The table lists the maximum shift of a host atom and defect formation energy of 18 sulfur vacancies. All values were calculated with PBE+D3(BJ) in GPAW.

\begin{tabular}{lrrrr}
\hline
crystal & crystal structure & defect & max. shift of a host atom (Å) & defect formation energy (eV) \\
\hline
Sn3Se5S & P3m1 & S vacancy, cell of 35 atoms & 0.7 & 1.6 \\
Sn2TeS3 & P3m1 & S vacancy (site 1 of 3), cell of 23 atoms & 0.6 & 1.9 \\
NbMoSe2S2 & P-6m2 & S vacancy, cell of 23 atoms & 0.3 & 2.9 \\
TiSnSeS3 & P3m1 & S vacancy (site 3 of 3), cell of 23 atoms & 0.3 & 2.5 \\
ZrS2 & CdI2 type & S vacancy, −4.5\% biaxial strain in the (0001) plane, cell of 26 atoms & 0.3 & 3.2 \\
P4Se3S3 & Cm & S vacancy (2-fold site), cell of 29 atoms & 0.2 & 1.8 \\
TiSn2Se2S4 & P-3m1 & S vacancy (next to 3 Sn), cell of 35 atoms & 0.2 & 2.0 \\
Ga4Te2SeS & P3m1 & S vacancy, cell of 31 atoms & 0.1 & 3.4 \\
W2TeS3 & P3m1 & S vacancy (site 2 of 3), cell of 23 atoms & 0.1 & 3.6 \\
NbWMo2S8 & P3m1 & S vacancy (site 6 of 8), cell of 35 atoms & 0.1 & 3.4 \\
MoSeS & Cm & S vacancy (site 1 of 3), cell of 26 atoms & 0.1 & 3.2 \\
PtS2 & CdI2 type & S vacancy, cell of 26 atoms & 0.1 & 2.2 \\
MoS2 & P6\_3/mmc & S vacancy, +2.4\% biaxial strain in the (0001) plane, cell of 23 atoms & 0.1 & 2.1 \\
W4Se3S5 & P3m1 & S vacancy (site 1 of 5), cell of 35 atoms & 0.0 & 3.6 \\
Mo4SeS7 & Pm & S vacancy (site 5 of 7), cell of 23 atoms & 0.0 & 3.4 \\
VMoS4 & P-6m2 & S vacancy (next to 3 Mo), cell of 23 atoms & 0.0 & 3.3 \\
TaWSe2S2 & P-6m2 & S vacancy, cell of 23 atoms & 0.0 & 4.0 \\
NbW3S8 & P-6m2 & S vacancy (site 3 of 4), cell of 35 atoms & 0.0 & 3.6 \\
\hline
\end{tabular}

A higher defect formation energy usually goes with a smaller maximum shift of a host atom here. This is a tendency, not a strict rule. Compare the S vacancy in W2TeS3 with the S vacancy in VMoS4. The defect formation energy of the S vacancy in W2TeS3 is higher, at 3.6 eV versus 3.3 eV. Its maximum shift of a host atom, at 0.1 Å versus 0.0 Å, is larger all the same. Likewise, the S vacancy in ZrS2 has a higher defect formation energy than the S vacancy in MoS2, at 3.2 eV compared with 2.1 eV. Its maximum shift of a host atom of 0.3 Å is nevertheless larger than the 0.1 Å of the S vacancy in MoS2.